Calculated work function, mean nearest-neighbour distance, surface energy and density of states near the Fermi level of films with (10-10) faces

Calculations with PBEsol in the unnamed plane-wave code give the work function, mean nearest-neighbour distance, surface energy and density of states near the Fermi level of the 15 films with (10-10) faces shown in the table.

<table>
<tr><th>crystal</th><th>crystal structure</th><th>film</th><th>work function (eV)</th><th>mean nearest-neighbour distance (Å)</th><th>surface energy (J/m²)</th><th>DOS within 0.2 eV of the Fermi level (states/eV per atom)</th></tr>
<tr><td>WB3(10-10)</td><td>R-3m</td><td>4.5 Å</td><td>5.427</td><td>1.7938</td><td>3.77</td><td>0.36</td></tr>
<tr><td>Co3Ni2Ir(10-10)</td><td>P-3m1</td><td>8.8 Å</td><td>4.894</td><td>2.4142</td><td>2.60</td><td>1.28</td></tr>
<tr><td>HfGaNi(10-10)</td><td>P-62m</td><td>5.9 Å</td><td>4.082</td><td>2.5137</td><td>2.47</td><td>1.04</td></tr>
<tr><td>ScOs2(10-10)</td><td>P6_3/mmc</td><td>8.9 Å</td><td>3.773</td><td>2.6046</td><td>2.73</td><td>1.14</td></tr>
<tr><td>ZnGaAu(10-10)</td><td>P-62m</td><td>12.5 Å</td><td>4.669</td><td>2.6331</td><td>0.97</td><td>0.37</td></tr>
<tr><td>ZrHf2C3(10-10)</td><td>P-3m1</td><td>8.5 Å</td><td>3.911</td><td>2.1822</td><td>4.20</td><td>0.63</td></tr>
<tr><td>TaNbC2(10-10)</td><td>R-3m</td><td>3.6 Å</td><td>3.757</td><td>2.0936</td><td>3.11</td><td>0.49</td></tr>
<tr><td>W2Mo(10-10)</td><td>CdI2 type</td><td>11.6 Å</td><td>4.388</td><td>2.6195</td><td>3.71</td><td>0.67</td></tr>
<tr><td>IrRu(10-10)</td><td>P-3m1</td><td>4.7 Å</td><td>5.298</td><td>2.5916</td><td>3.00</td><td>1.04</td></tr>
<tr><td>NbS(10-10)</td><td>NiAs type</td><td>16.9 Å</td><td>4.220</td><td>2.4487</td><td>1.10</td><td>0.68</td></tr>
<tr><td>Hf2CN(10-10)</td><td>P-3m1</td><td>5.5 Å</td><td>3.502</td><td>2.1857</td><td>2.70</td><td>0.75</td></tr>
<tr><td>TiGaNi(10-10)</td><td>P-62m</td><td>5.8 Å</td><td>4.312</td><td>2.4543</td><td>2.46</td><td>1.19</td></tr>
<tr><td>Zn5Au(10-10)</td><td>P-62m</td><td>4.1 Å</td><td>4.138</td><td>2.5600</td><td>1.12</td><td>0.39</td></tr>
<tr><td>Ta2N(10-10)</td><td>P-31m</td><td>13.7 Å</td><td>4.130</td><td>2.1060</td><td>3.18</td><td>0.57</td></tr>
<tr><td>Ta2NbN3(10-10)</td><td>P-62c</td><td>4.5 Å</td><td>4.420</td><td>2.0016</td><td>3.53</td><td>0.91</td></tr>
</table>

Among these crystals the density of states near the Fermi level is highest for Co3Ni2Ir(10-10) (1.28 states/eV per atom) and lowest for WB3(10-10) (0.36 states/eV per atom). The table shows no clear relation between mean nearest-neighbour distance and density of states near the Fermi level. The density of states near the Fermi level averages 1.17 states/eV per atom among the 3 crystals that contain nickel and 0.67 states/eV per atom among the rest.